# Crystals of space group Pmm2 compared by formation energy and mean nearest-neighbour distance

The following table gives calculated values of formation energy and mean nearest-neighbour distance for 15 crystals of space group Pmm2. All values were obtained with SevenNet-l3i5 in SevenNet 0.13.0. It should be borne in mind that such calculations cannot show whether every one of these crystals can be synthesised. Some are known only on paper.

```
crystal      formation energy (eV/atom)  mean nearest-neighbour distance (Å)
Ag3Pt3SnSb                        −0.16                                 2.76
ZrHf2Pb3O9                        −2.52                                 2.15
Sr2ZrSnO6                         −2.69                                 2.20
Zn2Hg2Te3S                        −0.32                                 2.61
GaInSbP                           −0.20                                 2.55
GaAlP2                            −0.53                                 2.38
MnCoNiPt                          −0.08                                 2.50
Ni6Sn2BiSb                        −0.10                                 2.51
TiMoC2                            −0.27                                 2.18
Ni2Cu3AgSn2                       −0.02                                 2.66
Hf3SnO8                           −2.99                                 2.05
TiNbN2                            −1.27                                 2.19
Ta3SbSe10                         −0.30                                 2.56
Fe4TeSe3                          −0.06                                 2.50
GaCu6Ge                           −0.06                                 2.59
```

Of the crystals listed, Ni2Cu3AgSn2 has the highest formation energy, at −0.02 eV/atom, and Hf3SnO8 the lowest formation energy, at −2.99 eV/atom. As a rule, though with some exceptions, the crystals with a higher formation energy are also those with a larger mean nearest-neighbour distance. MnCoNiPt departs from this trend. Its formation energy is higher than that of Zn2Hg2Te3S (−0.08 eV/atom against −0.32 eV/atom), yet its mean nearest-neighbour distance is smaller (2.50 Å against 2.61 Å). Of the crystals in the table, 3 contain oxygen. Their mean formation energy is −2.73 eV/atom, while that of the remaining crystals is −0.28 eV/atom.